**Crystals of space group P6_3mc that contain carbon: static permittivity and maximum zone-centre phonon frequency without LO shift**

The table below lists the static permittivity and maximum zone-centre phonon frequency without LO shift of 10 crystals of space group P6_3mc that contain carbon. All values were calculated with PBEsol in VASP.

| crystal | static relative permittivity | max. phonon at Γ, no LO shift (cm⁻¹) |
|---|---|---|
| CuTeCN | 5.99 | 2168.5 |
| Si2GeC3 | 10.68 | 916.1 |
| LiCSN | 4.06 | 2219.3 |
| GeC | 11.04 | 768.0 |
| CuCSN | 5.67 | 2197.1 |
| YAlCO | 18.59 | 773.3 |
| VInC2 | 27.82 | 877.7 |
| Si2SnC3 | 11.55 | 909.0 |
| CuSeCN | 5.82 | 2180.5 |
| SiSnC2 | 12.08 | 882.5 |

The crystal with the highest maximum zone-centre phonon frequency without LO shift is LiCSN (2219.3 cm⁻¹), and the one with the lowest maximum zone-centre phonon frequency without LO shift is GeC (768.0 cm⁻¹). Comparing any two crystals in the table, the one with the higher maximum zone-centre phonon frequency without LO shift will usually have the lower static permittivity. This is a general pattern rather than a rule without exceptions. We can see an exception when we compare VInC2 with GeC. VInC2 has the higher maximum zone-centre phonon frequency without LO shift (877.7 cm⁻¹ against 768.0 cm⁻¹), and yet its static permittivity of 27.82 is higher than the 11.04 of GeC. If we pick out the 4 crystals that contain nitrogen, their mean maximum zone-centre phonon frequency without LO shift comes to 2191.3 cm⁻¹. The others have a mean maximum zone-centre phonon frequency without LO shift of 854.4 cm⁻¹. Looking only at the maximum zone-centre phonon frequency without LO shift, we could hardly tell VInC2 (877.7 cm⁻¹) from SiSnC2 (882.5 cm⁻¹). Their static permittivity, however, is clearly different, with 27.82 for VInC2 and 12.08 for SiSnC2.